Calculated maximum gap near the Fermi level, change in volume per atom and distance to the site's neighbours for point defects in crystals that contain tantalum

Here we collect 9 point defects in crystals that contain tantalum. For each, the maximum gap near the Fermi level, change in volume per atom and distance to the site's neighbours were calculated with PBEsol, using VASP 6.6.1.

\begin{tabular}{lrrrrr}
\hline
crystal & crystal structure & defect & max. gap near the Fermi level (eV) & change in volume (\%) & mean distance to neighbours (Å) \\
\hline
Ta2O5 & Cmmm & 10\% Cl & 2.609 & 6.09 & 2.3857 \\
YTaO4 & P2\_1 & N-doped, cell of 24 atoms & 2.174 & 1.11 & 2.3363 \\
TaNbO5 & P2/m & Zr-doped, cell of 28 atoms & 2.008 & 1.46 & 2.0768 \\
ScTaO4 & Pc & Nb-doped, cell of 24 atoms & 2.803 & -0.01 & 2.0601 \\
Li2TaNbO6 & R-3 & Hf-doped, cell of 40 atoms & 2.814 & 0.98 & 2.0550 \\
K3TaNb2O9 & Cm & 11.1\% N & 0.872 & 1.33 & 2.0367 \\
K2TaNbO6 & P4/mmm & N-doped, cell of 30 atoms & 0.625 & 0.76 & 2.0110 \\
LuYTa2O8 & C2 & Mo-doped, cell of 24 atoms & 2.460 & -0.23 & 1.8804 \\
TaNbV2O10 & P4 & 10\% N & 0.786 & 0.65 & 1.7576 \\
\hline
\end{tabular}

There is a general tendency for the distance to the site's neighbours to be larger in crystals whose change in volume per atom is larger. Not every pair follows this. Although K3TaNb2O9 with 11.1% N has a larger change in volume per atom than Nb-doped ScTaO4 (1.33 % against −0.01 %), its distance to the site's neighbours is smaller (2.0367 Å against 2.0601 Å). Among these crystals, Ta2O5 with 10% Cl has the largest distance to the site's neighbours, at 2.3857 Å, and TaNbV2O10 with 10% N the smallest distance to the site's neighbours, at 1.7576 Å. The 5 crystals that contain niobium have a mean distance to the site's neighbours of 1.9874 Å, while the others have a mean of 2.1656 Å.